## Table of maximum shift of a host atom, defect formation energy and outward shift of the neighbours for point defects in crystals that contain hydrogen

This table collects the calculated maximum shift of a host atom, defect formation energy and outward shift of the neighbours of 7 point defects in crystals that contain hydrogen. All values come from SevenNet-0+D3(BJ) calculations carried out in SevenNet.

| crystal | crystal structure | defect | max. shift of a host atom (Å) | defect formation energy (eV) | mean outward shift of neighbours (Å) |
|---|---|---|---|---|---|
| KH | rock salt | H vacancy, cell of 31 atoms | 0.12 | -0.328 | 0.120 |
| AlHSe2 | Pnma | H vacancy, cell of 31 atoms | 0.13 | 0.424 | -0.040 |
| H6C6Br3N | P2_1/m | H vacancy (site 3 of 5), cell of 31 atoms | 0.25 | 2.473 | -0.131 |
| LiHF2 | R-3m | H vacancy, −2% biaxial strain in the (0001) plane, cell of 31 atoms | 0.15 | 2.566 | 0.149 |
| NaTeH6O6F | R3 | H vacancy (site 1 of 2), cell of 29 atoms | 0.10 | 3.011 | -0.028 |
| ZnH2O2 | – | O vacancy, sheet, cell of 34 atoms | 1.20 | 3.593 | -1.202 |
| CaH2 | Pnma | Ca vacancy, cell of 23 atoms | 3.84 | 4.150 | -0.216 |

At 3.84 Å, the maximum shift of a host atom of the Ca vacancy in CaH2 is the largest in the table. The maximum shift of a host atom of the H vacancy in NaTeH6O6F, at 0.10 Å, is the smallest. Where the maximum shift of a host atom is larger, the outward shift of the neighbours is generally smaller. One departure from the tendency involves the H vacancy in LiHF2 and the H vacancy in NaTeH6O6F. Although the H vacancy in LiHF2 has the larger maximum shift of a host atom of the two, at 0.15 Å against 0.10 Å, its outward shift of the neighbours of 0.149 Å is larger than the -0.028 Å of the H vacancy in NaTeH6O6F.

Defect energies refer to neutral defects, with atoms exchanged with the pure elements.